Calculated mean nearest-neighbour distance, density of states near the Fermi level, work function and surface energy of films with (001) faces that contain nitrogen

I used the unnamed code with r2SCAN to calculate the mean nearest-neighbour distance, density of states near the Fermi level, work function and surface energy of 13 films with (001) faces that contain nitrogen. The table collects the results.

| crystal | crystal structure | film | mean nearest-neighbour distance (Å) | DOS within 0.2 eV of the Fermi level (states/eV per atom) | work function (eV) | surface energy (J/m²) |
|---|---|---|---|---|---|---|
| Ti2CrN3(001) | Immm | 8.8 Å | 2.04 | 0.33 | 3.191 | 2.81 |
| ThN(001) | rock salt | 12.8 Å | 2.51 | 0.45 | 2.049 | 1.30 |
| Ti6CN5(001) | Cmmm | 12.8 Å | 2.08 | 0.36 | 2.824 | 1.37 |
| HfN(001) | rock salt | 6.8 Å | 2.20 | 0.30 | 2.123 | 1.63 |
| ZrN(001) | rock salt | 18.2 Å | 2.26 | 0.31 | 2.106 | 1.55 |
| ZrTi4N5(001) | I4/m | 8.6 Å | 2.04 | 0.45 | 2.484 | 1.46 |
| Ta4N5(001) | I4/m | 8.5 Å | 2.06 | 0.24 | 2.975 | 1.69 |
| HfVN2(001) | Pmmn | 5.1 Å | 2.09 | 0.73 | 3.782 | 2.54 |
| Hf3CN2(001) | Immm | 4.8 Å | 2.22 | 0.47 | 2.823 | 2.95 |
| TiN(001) | rock salt | 8.5 Å | 2.04 | 0.51 | 2.638 | 1.54 |
| LaNiBN(001) | P4/nmm | 7.4 Å | 1.92 | 0.56 | 1.947 | 0.96 |
| HfTi4N4(001) | I4/m | 8.4 Å | 2.05 | 0.45 | 2.760 | 1.62 |
| Ti2N(001) | rutile | 7.5 Å | 2.00 | 0.86 | 3.141 | 2.92 |

As a rule, the surface energy and the work function rise together in this table, though not in every case. I note HfN(001) and Ti6CN5(001) as one departure from the rule. The surface energy of HfN(001) (1.63 J/m²) is higher than that of Ti6CN5(001) (1.37 J/m²), and still its work function, 2.123 eV, is smaller than 2.824 eV. Hf3CN2(001) and HfVN2(001) also go against the tendency: Hf3CN2(001) has the higher surface energy (2.95 J/m² against 2.54 J/m²), yet its work function is smaller than that of HfVN2(001) (2.823 eV against 3.782 eV).